**Calculated density and effective hole mass for crystals of space group Pm that contain sulfur**

This log entry collects the density and effective hole mass of 10 crystals of space group Pm that contain sulfur, calculated at the PBE+D3(BJ) level in VASP 6.6.1.

```
crystal         density (g/cm³)  hole mass (mₑ)
Bi4Sb4Te6Se3S3             6.92           0.195
InBi2SbTe4S2               6.94           0.203
Ga4Te2SeS                  5.06           0.234
AlGa3In4Se5S3              4.77           0.238
HfSeS                      6.99           0.263
Sn4SeS7                    4.69           0.756
W4Se7S                     9.34           0.815
Mo4Se5S3                   6.41           0.868
Mo4TeSeS6                  5.90           0.873
Sb8Se3S9                   5.16           0.910
```

The largest effective hole mass in the table belongs to Sb8Se3S9 (0.910 mₑ), the smallest effective hole mass to Bi4Sb4Te6Se3S3 (0.195 mₑ). For this set, effective hole mass shows no obvious dependence on density. A pair worth recording: Ga4Te2SeS and Sb8Se3S9, nearly matched in density (5.06 g/cm³, 5.16 g/cm³) but clearly apart in effective hole mass (0.234 mₑ, 0.910 mₑ).